This section turns to 12 crystals of space group R-3c, whose minimum direct gaps were computed with LDA as implemented in GPAW 26.7.0 and are listed in the table that follows. Structural relaxation had been performed earlier with PBE, and the resulting crystal structures were used as they were. It should be kept in mind that the mean atomic mass is determined by the formula and is not an outcome of the calculations.

```
crystal  mean atomic mass (u)  minimum direct gap (eV)
Cs6Br4O                103.01                     1.60
Rb6Br4O                 77.13                     1.33
In2O3                   55.53                     0.91
LiBiO3                  52.78                     0.65
LiTaO3                  47.18                     3.18
YCrO3                   37.78                     1.29
Ga2O3                   37.49                     2.50
LiNbO3                  29.57                     2.55
GaBO3                   25.71                     3.64
ZnCO3                   25.08                     4.39
AlF3                    20.99                     7.20
MgCO3                   16.86                     5.49
```

Of all the crystals listed, AlF3 shows the largest minimum direct gap (7.20 eV), while the smallest minimum direct gap belongs to LiBiO3 (0.65 eV). As a rough tendency, rather than a strict rule, the minimum direct gap is smaller for those crystals whose mean atomic mass is higher. An exception can be seen in Cs6Br4O compared with LiBiO3, since Cs6Br4O has a higher mean atomic mass (103.01 u as opposed to 52.78 u) but a larger minimum direct gap (1.60 eV as opposed to 0.65 eV).